Crystals of space group R3m compared by birefringence and minimum optical phonon frequency

Below are 14 crystals of space group R3m. Their birefringence and minimum optical phonon frequency were calculated using PBE as implemented in VASP 6.6.1.

\begin{tabular}{lrr}
\hline
crystal & birefringence, extraordinary less ordinary index & min. optical phonon at Γ (cm⁻¹) \\
\hline
AlBN2 & -0.03 & 304.4 \\
RbBrO3 & -0.14 & 64.3 \\
CaTiO3 & -0.10 & 38.4 \\
ZnS & 0.01 & 42.6 \\
CsNaICl & 0.01 & 43.5 \\
CsClO3 & -0.11 & 56.0 \\
NaNO3 & -0.24 & -108.6 \\
ScBN2 & -0.07 & 132.4 \\
Al2O3 & -0.04 & 220.2 \\
LiNbO3 & -0.16 & 153.4 \\
MgHfO3 & -0.04 & -66.6 \\
ZrTiPb2O6 & -0.12 & -45.7 \\
RbClO3 & -0.12 & 71.6 \\
PbTiO3 & -0.21 & 60.7 \\
\hline
\end{tabular}

The birefringence and the minimum optical phonon frequency do not appear to be related here in any clear way. Of the crystals listed, 10 contain oxygen. Their mean birefringence is -0.13, compared with -0.02 for the rest.

In the table of phonon frequencies, a negative value stands for an imaginary frequency, which means the structure is not stable in this form.